This table holds calculated values, not measured ones: the maximum shift of a host atom, outward shift of the neighbours and defect formation energy of 11 tin vacancies, obtained with SevenNet-l3i5 in SevenNet 0.13.0.

| crystal | crystal structure | defect | max. shift of a host atom (Å) | mean outward shift of neighbours (Å) | defect formation energy (eV) |
|---|---|---|---|---|---|
| TaSnS2 | P6_3/mmc | Sn vacancy, cell of 31 atoms | 0.0 | -0.046 | 0.364 |
| Si3SnC4 | P-43m | Sn vacancy, cell of 63 atoms | 0.1 | 0.047 | 4.676 |
| CdPt2Sn | P-6m2 | Sn vacancy, cell of 31 atoms | 0.1 | 0.107 | 2.630 |
| Sn3Te2Se | P-3m1 | Sn vacancy (next to 6 Te), cell of 23 atoms | 0.1 | -0.001 | 0.661 |
| CuAg5Sn2 | Pmm2 | Sn vacancy (site 1 of 2), cell of 31 atoms | 0.2 | -0.067 | 1.012 |
| GeSn4Te5 | R-3m | Sn vacancy (site 2 of 2), cell of 29 atoms | 0.3 | 0.026 | 0.399 |
| TiSnO4 | Pmn2_1 | Sn vacancy, cell of 23 atoms | 0.3 | 0.139 | 10.552 |
| SnSiO4 | Cmmm | Sn vacancy, cell of 23 atoms | 0.4 | 0.123 | 8.237 |
| SiGe4Sn3 | P3m1 | Sn vacancy (site 1 of 3), cell of 31 atoms | 0.4 | -0.401 | 1.404 |
| ZnCdSn2O6 | R3 | Sn vacancy (site 2 of 2), cell of 39 atoms | 0.5 | 0.299 | 9.247 |
| Rb2Sn2O3 | R-3m | Sn vacancy, cell of 27 atoms | 0.6 | 0.498 | 2.377 |

- On the whole, the defect formation energy is higher where the outward shift of the neighbours is larger, though not in every case.
- The tendency does not hold for the Sn vacancy in GeSn4Te5 and the Sn vacancy in SiGe4Sn3. The outward shift of the neighbours of the Sn vacancy in GeSn4Te5 is 0.026 Å and that of the Sn vacancy in SiGe4Sn3 is -0.401 Å, but the defect formation energy of the Sn vacancy in GeSn4Te5, 0.399 eV, is lower than the 1.404 eV of the Sn vacancy in SiGe4Sn3.
- The same kind of exception occurs with the Sn vacancy in Rb2Sn2O3 and the Sn vacancy in SnSiO4. Although the Sn vacancy in Rb2Sn2O3 has a larger outward shift of the neighbours (0.498 Å, versus 0.123 Å for the Sn vacancy in SnSiO4), its defect formation energy is lower, namely 2.377 eV versus 8.237 eV.
- The highest defect formation energy in the table belongs to the Sn vacancy in TiSnO4, at 10.552 eV, and the lowest to the Sn vacancy in TaSnS2, at 0.364 eV.

The defects are neutral, and their energies are for atoms exchanged with the pure elements.